### Calculated densities of states near the Fermi level of crystals that contain phosphorus

Using PBE+D3 as implemented in CP2K, we obtain the densities of states near the Fermi level of 11 crystals that contain phosphorus, shown in the table. We use crystal structures that were previously relaxed with PBE. The mean atomic mass is fixed by the formula and needs no calculation.

```
crystal,structure,DOS within 0.2 eV of the Fermi level (states/eV per atom),mean atomic mass (u)
Mg6Zn2PN,P4/mmm,0.365,32
BSbP2,P3m1,0.341,49
ZnSiAsP,R3m,0.274,50
Na4PI2N,P3m1,0.215,49
Si2P2O,I4/mmm,0.213,27
Na4PNF2,P3m1,0.189,22
Na4PBr2N,P3m1,0.185,37
Na4PNCl2,P3m1,0.169,26
GaInSbP,R3m,0.147,84
InBP2,P3m1,0.100,47
In3Sb2P,P3m1,0.063,103
```

Mg6Zn2PN has the highest density of states near the Fermi level in the table (0.365 states/eV per atom), and In3Sb2P has the lowest density of states near the Fermi level (0.063 states/eV per atom). The density of states near the Fermi level and the mean atomic mass show no clear relation in this table. Averaged over the 3 crystals that contain indium, the density of states near the Fermi level is 0.103 states/eV per atom, compared with 0.244 states/eV per atom for the rest.